**A table of computed density, formation energy and mean nearest-neighbour distance for crystals of three elements**

Using PBEsol in VASP, we computed the density, formation energy and mean nearest-neighbour distance of 9 crystals of three elements. The table summarizes these results.

<table>
<tr><th>crystal</th><th>structure</th><th>density (g/cm³)</th><th>formation energy (eV/atom)</th><th>mean nearest-neighbour distance (Å)</th></tr>
<tr><td>Mg3SeS2</td><td>Immm</td><td>3.3</td><td>-1.40</td><td>2.59</td></tr>
<tr><td>VMo2B6</td><td>R-3m</td><td>6.8</td><td>-0.48</td><td>1.94</td></tr>
<tr><td>MgBi2O6</td><td>Cmmm</td><td>7.6</td><td>-1.30</td><td>2.08</td></tr>
<tr><td>Ga6Sb5As</td><td>P3m1</td><td>5.5</td><td>-0.13</td><td>2.60</td></tr>
<tr><td>Ga3In2As5</td><td>R3m</td><td>5.4</td><td>-0.24</td><td>2.50</td></tr>
<tr><td>NbSnS4</td><td>Cmmm</td><td>4.3</td><td>-0.58</td><td>2.46</td></tr>
<tr><td>ZrMo2N3</td><td>Immm</td><td>8.6</td><td>-0.85</td><td>2.15</td></tr>
<tr><td>AlNi3C</td><td>Pm-3m</td><td>6.9</td><td>-0.24</td><td>2.02</td></tr>
<tr><td>Mg4As2S</td><td>P4/mmm</td><td>3.1</td><td>-0.56</td><td>2.63</td></tr>
</table>

Among these crystals, the density is highest for ZrMo2N3 (8.6 g/cm³). It is lowest for Mg4As2S (3.1 g/cm³). A higher density usually goes with a smaller mean nearest-neighbour distance in this set. ZrMo2N3 and VMo2B6 form an exception. ZrMo2N3 leads in density, with 8.6 g/cm³ against 6.8 g/cm³. Its mean nearest-neighbour distance is larger nonetheless, with 2.15 Å against 1.94 Å. Ga6Sb5As and NbSnS4 form one more exception. The higher density belongs to Ga6Sb5As (5.5 g/cm³, compared with 4.3 g/cm³ for NbSnS4). The mean nearest-neighbour distance of Ga6Sb5As, at 2.60 Å, is larger than the 2.46 Å found for NbSnS4. For the 3 crystals that contain sulfur, the density averages 3.6 g/cm³. For the others, it averages 6.8 g/cm³.